## Density and volume per atom of elemental crystals

The density and volume per atom shown for these 15 elemental crystals come from RPBE calculations run in VASP 6.6.1.

```
crystal  structure  density (g/cm³)  volume per atom (Å³)
Si             P-1              3.1                 14.81
Mn           Pm-3n              8.3                 11.02
Pd          P6/mmm             11.0                 16.12
Cr             fcc              7.1                 12.14
Re          P6/mmm             20.2                 15.33
Pb            Fmmm             10.5                 32.83
Mn          P6/mmm              8.3                 11.01
Ru             fcc             11.9                 14.05
Os             fcc             21.8                 14.47
Ga          I4/mmm              5.9                 19.70
Ru           Pm-3m             10.4                 16.12
P            Pm-3m              3.5                 14.73
Sn        I4_1/amd              6.7                 29.28
Pd           Pm-3n             10.9                 16.23
Bi            R-3m              9.0                 38.77
```

The largest volume per atom is found for Bi and the smallest for Mn (P6/mmm), with 38.77 Å³ and 11.01 Å³. Across these crystals, the density gives no clear guide to the volume per atom.

To obtain the density in g/cm³, divide the mean atomic mass in u by the volume per atom in Å³ and multiply by 1.6605. For Pb and Ru (Pm-3m), the density is close, at 10.5 g/cm³ and 10.4 g/cm³. The volume per atom, at 32.83 Å³ and 16.12 Å³, is not.